The table lists substitution energy and distance to the site's neighbours for 10 phosphorus-doped crystals, all calculated with PBE in Quantum ESPRESSO.

| crystal | crystal structure | defect | substitution energy (eV) | mean distance to neighbours (Å) |
|---|---|---|---|---|
| ZrGeTe | P4/nmm | P-doped, cell of 24 atoms | 0.15 | 3.17 |
| Y3C2I | P-3m1 | P-doped, cell of 24 atoms | -2.14 | 2.71 |
| Zr3O | R-3c | P-doped, cell of 32 atoms | 3.72 | 2.48 |
| Si5Sn | P3m1 | P-doped, cell of 24 atoms | 0.36 | 2.48 |
| WS2 | – | P-doped, sheet, cell of 36 atoms | 1.89 | 2.46 |
| AlAs | zinc blende | P-doped, cell of 32 atoms | -0.25 | 2.41 |
| GaInN2 | P3m1 | P-doped, cell of 36 atoms | 1.55 | 2.35 |
| PdS | P4_2/m | P-doped, cell of 32 atoms | 0.71 | 2.32 |
| Al2CS | R3m | P-doped, −2% biaxial strain in the (0001) plane, cell of 28 atoms | -0.17 | 2.30 |
| SiC | Imm2 | P-doped, +2.25% biaxial strain in the (110) plane, cell of 32 atoms | 1.67 | 2.20 |

P-doped Zr3O has the highest substitution energy, at 3.72 eV. P-doped Y3C2I has the lowest, at -2.14 eV. In this table the substitution energy and the distance to the site's neighbours show no clear relation. For the 3 entries that contain carbon, the mean substitution energy comes to -0.21 eV, against 1.16 eV for the others. Defects are neutral. Energies refer to atoms exchanged with the pure elements.